The table lists the surface energy, electron affinity and minimum direct gap of 15 films that contain zinc, calculated with PBE in Quantum ESPRESSO.

| crystal | crystal structure | film | surface energy (J/m²) | electron affinity (eV) | minimum direct gap (eV) |
|---|---|---|---|---|---|
| ZnSnAs2(11-20) | P3m1 | 8.4 Å | 0.43 | 4.4 | 0.5 |
| ZnSb(010) | Pbca | 7.8 Å | 0.32 | 4.3 | 0.8 |
| ZnSiN2(11-20) | P3m1 | 7.7 Å | 0.95 | 4.2 | 1.1 |
| Zn3Cd2SeS4(11-20) | R3m | 8.0 Å | 0.30 | 4.1 | 2.0 |
| ZnF2(001) | rutile | 4.8 Å | 0.67 | 4.1 | 4.0 |
| ZnCd2Te3(11-20) | P3m1 | 9.2 Å | 0.18 | 3.8 | 1.5 |
| Zn4CdTeS4(11-20) | R3m | 6.0 Å | 0.29 | 3.8 | 1.9 |
| Zn2SeS(11-20) | R3m | 7.9 Å | 0.33 | 3.8 | 2.1 |
| ZnTe(110) | zinc blende | 19.7 Å | 0.25 | 3.7 | 1.4 |
| MgZnSeS(11-20) | P3m1 | 12.1 Å | 0.30 | 3.7 | 2.3 |
| ZnSe(11-20) | wurtzite | 6.1 Å | 0.29 | 3.7 | 2.2 |
| MgZn4SeS4(11-20) | R3m | 5.9 Å | 0.39 | 3.5 | 2.6 |
| MgZnTe2(11-20) | P3m1 | 8.9 Å | 0.22 | 3.4 | 2.2 |
| Li3Zn2SbO6(010) | C2/m | 13.7 Å | 0.87 | 3.3 | 2.3 |
| ZnBe3Te2S2(11-20) | R3m | 3.8 Å | 0.23 | 2.8 | 3.2 |

There is a general tendency for the electron affinity to decrease as the minimum direct gap increases. Compare ZnF2(001) with ZnTe(110): the minimum direct gap is 4.0 eV and 1.4 eV respectively, so ZnF2(001) has the larger minimum direct gap, yet its electron affinity is larger (4.1 eV against 3.7 eV). The extremes of minimum direct gap are ZnF2(001) with 4.0 eV and ZnSnAs2(11-20) with 0.5 eV.